**Young's modulus and elastic constant C12 across crystals that contain lead**

I ran WC calculations in SIESTA on 9 crystals that contain lead, and the table below collects their Young's modulus and elastic constant C12.

| crystal | Young's modulus (GPa) | C12 (GPa) |
|---|---|---|
| BaCa2PbSe (P4/mmm) | 47 | 13.9 |
| Cd3PbTe4 (P-43m) | 9 | 37.7 |
| Zn3PbTe4 (P-43m) | 7 | 39.3 |
| BaPbF6 (R-3m) | 56 | 39.5 |
| GePb2C (R3m) | 53 | 40.5 |
| Hg3PbTe4 (P-43m) | 23 | 42.1 |
| ZnPbS2 (R-3m) | 87 | 66.4 |
| Sr2ZrPbO6 (P4/mmm) | 196 | 116.2 |
| TiZn2PbO6 (R3) | 169 | 152.9 |

Of all entries, Sr2ZrPbO6 shows the highest Young's modulus, 196 GPa. At the other end is Zn3PbTe4, with 7 GPa. On the whole, the Young's modulus follows the elastic constant C12: a higher elastic constant C12 mostly comes with a higher Young's modulus.

Compare Zn3PbTe4 with BaCa2PbSe: Zn3PbTe4 has the higher elastic constant C12 (39.3 GPa versus 13.9 GPa), but a Young's modulus (7 GPa) that is lower than that of BaCa2PbSe (47 GPa). Down the group, the Young's modulus grows step by step: Zn3PbTe4 7 GPa, Cd3PbTe4 9 GPa, Hg3PbTe4 23 GPa. Averaged over the 3 crystals that contain tellurium, the Young's modulus is 13 GPa, against 101 GPa for the rest.